# Films with (10-10) faces, calculated maximum atomic spin moment and density of states near the Fermi level

GPAW calculations with LDA gave the maximum atomic spin moment and density of states near the Fermi level of the 6 films with (10-10) faces set out in the table. The crystal structures had been relaxed beforehand with PBE.

```
crystal,crystal structure,film,max. spin moment of an atom (μB),DOS within 0.2 eV of the Fermi level (states/eV per atom)
FeSe(10-10),wurtzite,13.5 Å,2.71,1.225
FeGe(10-10),P6/mmm,15.7 Å,1.64,0.951
Fe3Si2Pb(10-10),–,"7 Å, Pb at the surface",1.56,1.160
Fe3Si2Ge(10-10),–,"7 Å, Ge at the surface",1.04,1.087
TiNb3C2(10-10),–,"11 Å, Ti at the surface",0.28,0.828
VP(10-10),NiAs type,10.9 Å,0.00,0.938
```

There is a general tendency in the table for a higher density of states near the Fermi level to go with a larger maximum atomic spin moment, although it does not hold for every pair. Compare Fe3Si2Pb(10-10) and FeGe(10-10). Although Fe3Si2Pb(10-10) has the higher density of states near the Fermi level (1.160 states/eV per atom, with 0.951 states/eV per atom for FeGe(10-10)), its maximum atomic spin moment is smaller, at 1.56 μB against 1.64 μB.

Nearly matching density of states near the Fermi level values, 0.951 states/eV per atom for FeGe(10-10) and 0.938 states/eV per atom for VP(10-10), sit alongside a clear difference in maximum atomic spin moment, 1.64 μB against 0.00 μB. Maximum atomic spin moment runs from 0.00 μB for VP(10-10) up to 2.71 μB for FeSe(10-10).